### Effective electron mass and volume per atom of crystals that contain oxygen

For 19 crystals that contain oxygen, the table gives the effective electron mass and volume per atom, as calculated with r2SCAN+D3(BJ)-ATM in the unnamed code.

| crystal | electron mass (mₑ) | volume per atom (Å³) |
|---|---|---|
| Ge2CO6 (C222) | 0.480 | 12.94 |
| ThO2 (fluorite) | 1.558 | 14.58 |
| WMoO4 (P-6m2) | 0.630 | 11.47 |
| LuGaO3 (R-3c) | 0.397 | 10.65 |
| Mg2Zn2SiSnO8 (Imm2) | 0.309 | 10.44 |
| HfZnO3 (R-3) | 0.409 | 11.46 |
| LiTaTeO6 (Imma) | 0.649 | 14.77 |
| LuTaSi2O8 (I-4m2) | 2.011 | 10.75 |
| KLiNb2O6 (R3) | 1.162 | 12.38 |
| Y2TaNbO8 (P1) | 1.559 | 11.82 |
| AlI3O9 (P6_3) | 0.803 | 13.99 |
| Sn2CO6 (C222) | 0.426 | 16.26 |
| LaLuAl2O6 (P4/mmm) | 0.521 | 10.25 |
| InOF (Fddd) | 0.263 | 12.55 |
| BaSnP2O8 (C2/m) | 0.629 | 14.02 |
| LiAuO (I4/mmm) | 0.390 | 13.17 |
| TeH5C9ClO (P-1) | 3.079 | 12.19 |
| LaLuSc2O6 (R3) | 1.780 | 12.95 |
| YV2AlO8 (I-4) | 4.265 | 10.46 |

There is no clear relation between the effective electron mass and the volume per atom of these crystals. LuGaO3 and LiAuO have nearly the same effective electron mass (0.397 mₑ and 0.390 mₑ) but clearly different volumes per atom: 10.65 Å³ and 13.17 Å³.

These calculations do not show whether all of these crystals can be made. Some of them exist only on paper.